Table 1 lists the outward shift of the neighbours, defect formation energy and maximum shift of a host atom of 16 point defects in crystals that contain oxygen, calculated at the MACE-MPA-0 level with MACE.

```
crystal    crystal structure                                             defect  mean outward shift of neighbours (Å)  defect formation energy (eV)  max. shift of a host atom (Å)
Ba4Ta2O9              P6_3/m         Ba vacancy (site 3 of 3), cell of 29 atoms                                 −0.06                          6.43                            1.2
Cu2O                   Pn-3m                        O vacancy, cell of 23 atoms                                 −0.35                          2.33                            0.4
TaAlSi2O8              I-4m2  Al-on-Si antisite (site 2 of 2), cell of 24 atoms                                  0.10                          1.89                            0.1
GeSnO4                Pmn2_1                       Ge vacancy, cell of 23 atoms                                  0.13                         10.39                            0.3
MgZn2O3                 P3m1  Zn-on-Mg antisite (site 1 of 2), cell of 36 atoms                                  0.02                          2.35                            0.0
ScInCu2O4               P2/m  In-on-Cu antisite (site 2 of 2), cell of 32 atoms                                  0.12                          0.20                            0.2
CdSnO3                  C2/m                       Sn vacancy, cell of 29 atoms                                  0.20                          9.65                            0.4
TiO2                    C2/m         Ti vacancy (6-fold site), cell of 35 atoms                                  0.18                         13.80                            0.6
ScTaO4                I4_1md                Ta-on-Sc antisite, cell of 36 atoms                                 −0.10                          2.37                            0.1
Ca4Al6O13              I-43m                       Ca vacancy, cell of 45 atoms                                  0.26                          7.29                            0.6
Y2O3                    Ia-3          Y vacancy (site 1 of 2), cell of 39 atoms                                  0.29                          2.87                            0.4
MgCdSn2O6                 R3         Sn vacancy (site 2 of 2), cell of 39 atoms                                  0.23                         10.18                            0.3
MgZn3O4                 P3m1  Mg-on-Zn antisite (site 1 of 6), cell of 48 atoms                                 −0.02                         −2.41                            0.0
ZnO              zinc blende                        O vacancy, cell of 31 atoms                                 −0.25                          4.26                            0.3
MgAlGaO4                Imma                Al-on-Mg antisite, cell of 28 atoms                                 −0.13                          0.63                            0.1
YScO3                   C2/m                 Y-on-Sc antisite, cell of 30 atoms                                  0.09                          0.11                            0.2
```

Of all entries, the Ti vacancy in TiO2 has the highest defect formation energy (13.80 eV) and the Mg-on-Zn antisite in MgZn3O4 the lowest (−2.41 eV). There is a clear tendency for the maximum shift of a host atom to be larger in crystals whose defect formation energy is higher. Exceptions do occur. The Zn-on-Mg antisite in MgZn2O3 has a higher defect formation energy than the Y-on-Sc antisite in YScO3 (2.35 eV against 0.11 eV), yet its maximum shift of a host atom is smaller (0.0 Å against 0.2 Å). For the 3 entries that contain tin, the mean defect formation energy is 10.07 eV, against 3.24 eV for the others.

For the neutral defects studied, energies are given relative to the pure elements, with which atoms are exchanged.